Computed values of density and band gap: crystals of space group R3m that contain phosphorus

This table contains calculated density and band gap for 17 crystals of space group R3m that contain phosphorus. Method: r2SCAN. Program: VASP.

```
crystal      density (g/cm³)  band gap (eV)
Rb4ZnAsP                 3.1           1.02
In5SbAsP3                5.1           0.00
Fe3PO7                   4.0           1.24
In5AsP3N                 5.2           0.00
GaIn2B2P5                4.2           0.19
GaIn2As2P5               4.3           0.00
Ga4In3As5P2              5.1           0.42
AlSbPN                   4.4           0.23
AsP                      4.5           0.00
NaScPBr                  3.2           2.44
Al4InP5                  2.9           1.40
AlIn4P4N                 4.6           0.00
Al2In2AsP3               4.0           1.16
AlGa4P3N2                4.3           0.00
Al4Sb3P                  3.9           0.67
Al2GaIn2P5               3.8           1.56
SbP                      5.4           0.00
```

- Mean band gap: 0.06 eV for the 4 crystals that contain nitrogen, 0.78 eV for the rest.
- The table shows a tendency for the band gap to be smaller in crystals whose density is higher.
- Against the trend, Ga4In3As5P2, although its density (5.1 g/cm³) is higher than that of GaIn2As2P5 (4.3 g/cm³), has a band gap of 0.42 eV, which is larger than the 0.00 eV of GaIn2As2P5.